## Boron-doped crystals that contain carbon: substitution energy and density of states near the Fermi level

Calculations with PBE in VASP give the substitution energy and density of states near the Fermi level of 12 boron-doped crystals that contain carbon, collected in the table below.

| crystal | crystal structure | defect | substitution energy (eV) | DOS within 0.4 eV of the Fermi level (states/eV per atom) |
|---|---|---|---|---|
| TiNbInC | P-6m2 | B-doped, cell of 32 atoms | 0.73 | 0.404 |
| NbC | I4/mmm | B-doped, +1.6% biaxial strain in the (001) plane, cell of 32 atoms | 0.07 | 0.387 |
| HfTa3C4 | R-3m | B-doped, +3% biaxial strain in the (111) plane, cell of 32 atoms | 0.17 | 0.312 |
| TaNbC2 | P-6m2 | B-doped, cell of 32 atoms | 0.39 | 0.245 |
| ZrHfCN | R3m | B-doped, cell of 28 atoms | 0.99 | 0.242 |
| Ta3AlC2 | P6_3/mmc | B-doped, cell of 48 atoms | 0.18 | 0.230 |
| Hf3TaC4 | R-3m | B-doped, cell of 32 atoms | 1.22 | 0.221 |
| TaSi5C6 | P3m1 | B-doped, cell of 48 atoms | 1.75 | 0.207 |
| Si5Ge3C2 | R3m | B-doped, cell of 30 atoms | 1.18 | 0.189 |
| Hf2TiC3 | P-3m1 | B-doped, cell of 24 atoms | 1.12 | 0.188 |
| Ge3C | P3m1 | B-doped, cell of 36 atoms | -1.80 | 0.166 |
| Si3Ge2SnC2 | P3m1 | B-doped, cell of 32 atoms | -1.30 | 0.102 |

Looking at density of states near the Fermi level alone, B-doped TiNbInC leads with 0.404 states/eV per atom, and B-doped Si3Ge2SnC2 trails with 0.102 states/eV per atom. In this table, substitution energy and density of states near the Fermi level show no clear relation to each other. Among the 3 crystals that contain niobium, the mean density of states near the Fermi level is 0.345 states/eV per atom. For all the others it is 0.206 states/eV per atom. Each defect is neutral, and its energy assumes that atoms are exchanged with the pure elements.